# Calculated band gap, ionisation energy and electron affinity of sheets that contain cadmium

Here we collect calculated values of the band gap, ionisation energy and electron affinity for 12 sheets that contain cadmium. Every value comes from HSE06@PBE calculations run in GPAW. The geometries used here come from an earlier relaxation with PBEsol.

```
crystal      band gap (eV)  ionisation energy (eV)  electron affinity (eV)
In2Cd2O5             2.038                     8.9                    6.84
CdPb5O6              3.258                     5.4                    2.11
Mg2Cd2I5Cl3          3.053                     6.6                    3.59
CdBiS2Cl             2.149                     6.5                    4.37
ZnCdF4               6.357                    10.7                    4.36
MgCdICl3             4.418                     7.5                    3.10
MgCdI3Cl             3.053                     6.7                    3.65
MgCdI4               3.228                     6.8                    3.60
CdBiClO2             4.312                     7.7                    3.40
CdSe                 1.035                     5.5                    4.47
CdHgBr4              3.418                     7.7                    4.30
CdBiSe2Cl            1.452                     6.2                    4.71
```

There is a tendency, rather than a strict rule, for a larger electron affinity to accompany a smaller band gap. Compare ZnCdF4 with CdPb5O6. The electron affinity is 4.36 eV for ZnCdF4 and 2.11 eV for CdPb5O6, so ZnCdF4 has the larger electron affinity, but its band gap is larger: 6.357 eV against 3.258 eV. The band gap ranges from 1.035 eV for CdSe up to 6.357 eV for ZnCdF4.